Collected here are the minimum optical phonon frequency, c-axis Drude plasma energy and maximum zone-centre phonon frequency without LO shift of 14 crystals that contain tantalum. None of the values is taken from experiment, since each was obtained in a PBEsol calculation with the unnamed plane-wave code.

```
crystal,structure,min. optical phonon at Γ (cm⁻¹),c-axis Drude plasma energy (eV),"max. phonon at Γ, no LO shift (cm⁻¹)"
Ta2AlRu3,P4/mmm,87.2,1.5,348.5
Zr2Ta2CN,P3m1,57.8,2.5,614.8
TaAlCoCu,P4mm,136.3,3.0,326.4
TaV2MoGe2,P4mm,81.5,3.2,322.7
TaVB2,P-6m2,214.9,3.3,730.4
TaNbB2,P-6m2,182.1,3.5,608.8
TaAl4W,P4/mmm,105.1,3.6,343.3
TaAl3Ag2,P4mm,39.8,3.9,298.1
TaVGe,P4/nmm,85.3,3.9,335.6
TiTaCu2,P-6m2,67.2,4.8,245.0
TaAl2Cu,P4/mmm,129.2,5.3,373.9
TaWSi,P3m1,82.5,5.4,416.0
TiTaB2,P4/mmm,201.2,6.3,634.2
TaWMoN3,R3,165.8,6.7,561.0
```

In the present set, the c-axis Drude plasma energy varies without any clear dependence on the minimum optical phonon frequency. A close match in minimum optical phonon frequency between TaV2MoGe2 and TaWSi, 81.5 cm⁻¹ compared with 82.5 cm⁻¹, does not carry over to the c-axis Drude plasma energy, which is 3.2 eV for the former and 5.4 eV for the latter.